## Antimony-doped crystals: calculated maximum atomic spin moment and substitution energy

Here we present maximum atomic spin moment and substitution energy for 13 antimony-doped crystals, all calculated with PBE in VASP 6.6.1.

| crystal | crystal structure | defect | max. spin moment of an atom (μB) | substitution energy (eV) |
|---|---|---|---|---|
| MnO | rock salt | Sb-doped, cell of 32 atoms | 4.416 | 2.29 |
| TiMnO3 | R-3 | Sb-doped, cell of 40 atoms | 4.327 | 6.28 |
| CaMgF4 | Cmmm | Sb-doped, cell of 24 atoms | 0.363 | 5.73 |
| MgZnCd4Te6 | Cm | Sb-doped, cell of 36 atoms | 0.261 | 2.14 |
| Mg2GeSnO6 | R3 | Sb-doped, cell of 40 atoms | 0.208 | 1.51 |
| CrAgSeS | R3m | Sb-doped, cell of 28 atoms | 2.903 | 1.55 |
| TiSiO4 | P2 | Sb-doped, cell of 36 atoms | 0.230 | 6.62 |
| ZrTiNi2O6 | R3 | Sb-doped, cell of 40 atoms | 1.522 | 0.59 |
| MgAlGaO4 | Imma | Sb-doped, cell of 28 atoms | 0.262 | 7.05 |
| GaS | – | Sb-doped, sheet, cell of 36 atoms | 0.168 | 2.56 |
| GeBi2Te4 | – | Sb-doped, sheet, cell of 28 atoms | 0.098 | 1.18 |
| S | P3_121 | Sb-doped, cell of 27 atoms | 0.310 | 0.46 |
| HfTiNi2O6 | R3 | Sb-doped, cell of 40 atoms | 1.527 | 0.61 |

Sb-doped MnO shows the largest maximum atomic spin moment in the table, at 4.416 μB, while Sb-doped GeBi2Te4 shows the smallest, at 0.098 μB. We find no clear connection between the maximum atomic spin moment and the substitution energy in this set. For the 4 crystals that contain magnesium, the maximum atomic spin moment averages 0.274 μB. The other crystals average 1.722 μB. The defects are neutral, and their energies refer to atoms exchanged with the pure elements.